## Band gaps of crystals that contain arsenic

The table covers 21 crystals that contain arsenic. Its columns give the band gaps, computed with PBE+D3 in SIESTA. The geometries come from an earlier relaxation with PBE. Mean atomic mass comes from the chemical formula alone. No calculation was needed for it.

| crystal | mean atomic mass (u) | band gap (eV) |
|---|---|---|
| AlInAs2 (R3m) | 72.91 | 0.486 |
| Al2AsP (P3m1) | 39.96 | 1.754 |
| In5Sb2As3 (C2) | 104.24 | 0.000 |
| Ga5As3P2 (R3m) | 63.53 | 0.728 |
| BaCaLuAsO6 (P4_2/mmc) | 52.33 | 2.969 |
| Ga3As2P (Cm) | 65.00 | 0.624 |
| Al4BiSbAs2 (R3m) | 73.56 | 0.000 |
| Al3As2P (P3m1) | 43.63 | 1.435 |
| GaInAsP (P3m1) | 72.61 | 0.180 |
| Ga3In4As7 (R3m) | 85.21 | 0.000 |
| Al10SbAsP8 (Pm) | 35.71 | 0.386 |
| Al2AsP (Cm) | 39.96 | 1.480 |
| K2CuAs (Cmcm) | 54.17 | 1.006 |
| Ga5Sb2As3 (C2) | 81.69 | 0.000 |
| Ca2As (I4/mmm) | 51.69 | 0.000 |
| Mg2As2O7 (C2/m) | 28.22 | 3.092 |
| Na2LiGaAs2 (Cmce) | 45.41 | 0.667 |
| Ga4As3P (Amm2) | 66.83 | 0.571 |
| AlGa3Sb2As2 (P3m1) | 78.69 | 0.000 |
| Sb2AsPO10 (C2) | 36.39 | 2.009 |
| Ga10SbAsP8 (Pm) | 57.09 | 0.399 |

Compare the mean atomic mass with the band gap. In most cases the crystal whose mean atomic mass is higher has the smaller band gap. BaCaLuAsO6 is an exception. Its mean atomic mass is higher than that of Al10SbAsP8 (52.33 u against 35.71 u). Yet its band gap is larger: 2.969 eV against 0.386 eV.

AlInAs2 and Ca2As also break the pattern. AlInAs2 has the higher mean atomic mass, at 72.91 u against 51.69 u. Yet its band gap is larger: 0.486 eV against 0.000 eV. Take the averages. The 3 crystals that contain oxygen come to 2.690 eV in band gap, and the rest to 0.540 eV. BaCaLuAsO6 has a mean atomic mass of 52.33 u, and Ca2As one of 51.69 u. That is nearly the same. Yet the band gap is 2.969 eV for BaCaLuAsO6 and 0.000 eV for Ca2As.